Calculated basal-plane Drude plasma energy, phonon-limited resistivity at 300 K, mean nearest-neighbour distance and basal-plane product of resistivity and mean free path of crystals that contain nitrogen

This table contains 6 crystals that contain nitrogen. Their basal-plane Drude plasma energy, phonon-limited resistivity at 300 K, mean nearest-neighbour distance and basal-plane product of resistivity and mean free path were computed in the unnamed plane-wave code with PBEsol.

| crystal | structure | basal-plane Drude plasma energy (eV) | resistivity from phonons at 300 K (μΩ cm) | mean nearest-neighbour distance (Å) | basal-plane product of resistivity and mean free path (×10⁻¹⁶ Ω m²) |
|---|---|---|---|---|---|
| NbVCN | R3m | 5.7 | 51.8 | 2.098 | 7.8 |
| Hf2WCN2 | P3m1 | 4.5 | 47.1 | 2.216 | 8.9 |
| TaMo2N3 | P-62m | 5.4 | 23.3 | 2.180 | 8.5 |
| TiTaCN | P4/mmm | 7.7 | 17.5 | 2.166 | 7.2 |
| Ta3NbN2 | P3m1 | 5.7 | 15.0 | 2.154 | 11.0 |
| Nb2WCN2 | P-6m2 | 3.1 | 36.0 | 2.181 | 17.3 |

- Where the mean nearest-neighbour distance is larger, the basal-plane Drude plasma energy is mostly lower.
- An exception is found in TiTaCN and NbVCN: the mean nearest-neighbour distance of TiTaCN is larger (2.166 Å against 2.098 Å), yet its basal-plane Drude plasma energy is higher (7.7 eV against 5.7 eV).
- The mean nearest-neighbour distance of TaMo2N3, 2.180 Å, is close to that of Nb2WCN2, 2.181 Å. The basal-plane Drude plasma energy, however, is 5.4 eV for TaMo2N3 and 3.1 eV for Nb2WCN2.

These calculations do not establish that all of the crystals can be made. Some of them exist only on paper.